Films with (100) faces: mean nearest-neighbour distance and surface energy

The following table gives the mean nearest-neighbour distance and surface energy for 10 films with (100) faces. The values are results of PET-OMAD-S calculations run in UPET.

<table>
<tr><th>crystal</th><th>crystal structure</th><th>film</th><th>mean nearest-neighbour distance (Å)</th><th>surface energy (J/m²)</th></tr>
<tr><td>AlIn2P3(100)</td><td>Imm2</td><td>8.1 Å</td><td>2.4110</td><td>0.779</td></tr>
<tr><td>Ga3As2P(100)</td><td>I-4m2</td><td>10.0 Å</td><td>2.3901</td><td>0.709</td></tr>
<tr><td>MgPb(100)</td><td>C2/m</td><td>11.0 Å</td><td>3.1271</td><td>0.389</td></tr>
<tr><td>SnPb4Se5(100)</td><td>I4/mmm</td><td>8.5 Å</td><td>2.8448</td><td>0.328</td></tr>
<tr><td>TaNbN2(100)</td><td>Imm2</td><td>10.1 Å</td><td>2.1187</td><td>3.272</td></tr>
<tr><td>TiSi(100)</td><td>Pnma</td><td>9.6 Å</td><td>2.4513</td><td>2.494</td></tr>
<tr><td>Sc4InN5(100)</td><td>I4/m</td><td>7.2 Å</td><td>2.0969</td><td>1.644</td></tr>
<tr><td>Ca2Au2Pb(100)</td><td>P4/mbm</td><td>4.0 Å</td><td>2.9312</td><td>0.833</td></tr>
<tr><td>Zr2HfTi3N6(100)</td><td>C2/m</td><td>9.3 Å</td><td>2.0828</td><td>2.693</td></tr>
<tr><td>AlGa4P5(100)</td><td>I-4</td><td>4.4 Å</td><td>2.3310</td><td>1.270</td></tr>
</table>

Ordering the crystals by surface energy shows that the mean nearest-neighbour distance mostly runs the other way. Those with a higher surface energy usually have a smaller mean nearest-neighbour distance. The trend does not hold for all pairs. The surface energy of TiSi(100) is higher than that of Ga3As2P(100) (2.494 J/m² against 0.709 J/m²), but its mean nearest-neighbour distance is larger (2.4513 Å against 2.3901 Å). Of all crystals listed, MgPb(100) shows the largest mean nearest-neighbour distance (3.1271 Å). At the other end of the range stands Zr2HfTi3N6(100), with 2.0828 Å.